The following table holds Fermi velocities of 14 crystals that contain nitrogen, as computed with WC in GPAW. Before these calculations, another method, r2SCAN, relaxes the crystal structures. The column of mean atomic mass comes from the chemical formula alone.

```
crystal,mean atomic mass (u),mean Fermi velocity (×10⁵ m/s)
MgSiN2 (P-6m2),20.1,2.02
TiNbN2 (Pmm2),42.2,2.79
HfNbN2 (Pmm2),74.9,3.29
HfVN2 (R-3m),64.4,4.33
TiVN2 (R-3m),31.7,4.63
In2SbN (P-4m2),91.4,4.84
ZnSiN2 (P-6m2),30.4,5.16
WMoN2 (Pmm2),77.0,5.38
MoN (NiAs type),55.0,6.74
AlGaSbN (Pmm2),58.1,7.62
Zr2CN (R-3m),52.1,8.04
Ga2PN (P-3m1),46.1,9.08
B2PN (P-3m1),16.7,9.79
Al2PN (P-3m1),24.7,10.08
```

The Fermi velocity is highest for Al2PN (10.08 ×10⁵ m/s) and lowest for MgSiN2 (2.02 ×10⁵ m/s). We find no clear link between the Fermi velocity and the mean atomic mass for these crystals. Mean Fermi velocity: 9.65 ×10⁵ m/s for the 3 crystals that contain phosphorus, 4.99 ×10⁵ m/s for all others.